# Values of maximum atomic spin moment and density of states near the Fermi level in films with (110) faces

The maximum atomic spin moment and density of states near the Fermi level in this table rest on calculations with r2SCAN in the unnamed code and cover 11 films with (110) faces. A separate method, PBEsol, supplies the relaxed crystal structures used here.

```
crystal       crystal structure                    film  max. spin moment of an atom (μB)  DOS within 0.2 eV of the Fermi level (states/eV per atom)
CoCu2(110)               I4/mmm                   3.5 Å                             1.982                                                        0.6
FeNi(110)                P4/mmm                  10.5 Å                             3.133                                                        0.7
CoNiRu2(110)               Pmmm                   6.3 Å                             1.786                                                        1.0
CoRu2Sn(110)            Heusler                   4.3 Å                             2.223                                                        0.9
NiCuO4(110)                Imma                   6.0 Å                             0.406                                                        0.4
MnFe2Co(110)               P4mm                   5.9 Å                             3.550                                                        0.8
Fe3Sn(110)                Fm-3m                   4.2 Å                             2.858                                                        0.8
NbVO4(110)               I4_1md                   7.0 Å                             1.132                                                        0.3
NiPd(110)                     –  8 Å, Ni at the surface                             1.058                                                        1.2
Mn2IrGe(110)              F-43m                   4.1 Å                             4.032                                                        0.7
MnAl2Co(110)             P4/mmm                   5.9 Å                             3.481                                                        0.5
```

The table places NiPd(110) at the top in density of states near the Fermi level with 1.2 states/eV per atom and NbVO4(110) at the bottom with 0.3 states/eV per atom. Knowing the maximum atomic spin moment of a crystal here says little about its density of states near the Fermi level.